Using VASP at the PBEsol level, we obtain the density of states near the Fermi level, defect formation energy, maximum shift of a host atom and outward shift of the neighbours of 8 point defects in crystals that contain silicon, listed in the table.

| crystal | crystal structure | defect | DOS within 0.4 eV of the Fermi level (states/eV per atom) | defect formation energy (eV) | max. shift of a host atom (Å) | mean outward shift of neighbours (Å) |
|---|---|---|---|---|---|---|
| W2Si3Ge | P2/m | Ge-on-Si antisite (next to 1 Ge, 4 Si and 5 W), cell of 24 atoms | 0.17 | 0.744 | 0.0 | 0.022 |
| CoNi2Si6 | Immm | Co-on-Ni antisite, cell of 36 atoms | 0.17 | -0.528 | 0.0 | -0.023 |
| TaSiAs | P4/nmm | As-on-Si antisite, cell of 24 atoms | 0.25 | 0.929 | 0.1 | 0.030 |
| Co3NiSi8 | R-3m | Si vacancy (site 4 of 4), cell of 35 atoms | 0.30 | 2.306 | 0.1 | -0.023 |
| NiSi2 | fluorite | Ni-on-Si antisite, cell of 24 atoms | 0.30 | -0.902 | 0.1 | 0.098 |
| SiGe2Pb3 | P3m1 | Pb vacancy (next to 4 Ge), cell of 23 atoms | 0.31 | 0.604 | 3.1 | -0.893 |
| Ni2Si | Pnma | Si-on-Ni antisite (site 1 of 2), cell of 24 atoms | 0.41 | 3.322 | 0.2 | 0.002 |
| CaNi4Si2Pb | P-6m2 | Si-on-Pb antisite, cell of 32 atoms | 0.60 | -0.360 | 0.2 | -0.195 |

The table shows a tendency for the density of states near the Fermi level to increase with the maximum shift of a host atom. A comparison of the Pb vacancy in SiGe2Pb3 and the Si-on-Pb antisite in CaNi4Si2Pb runs against this tendency. The Pb vacancy in SiGe2Pb3 has the larger maximum shift of a host atom of the two (3.1 Å against 0.2 Å), while its density of states near the Fermi level (0.31 states/eV per atom) is lower than that of the Si-on-Pb antisite in CaNi4Si2Pb (0.60 states/eV per atom).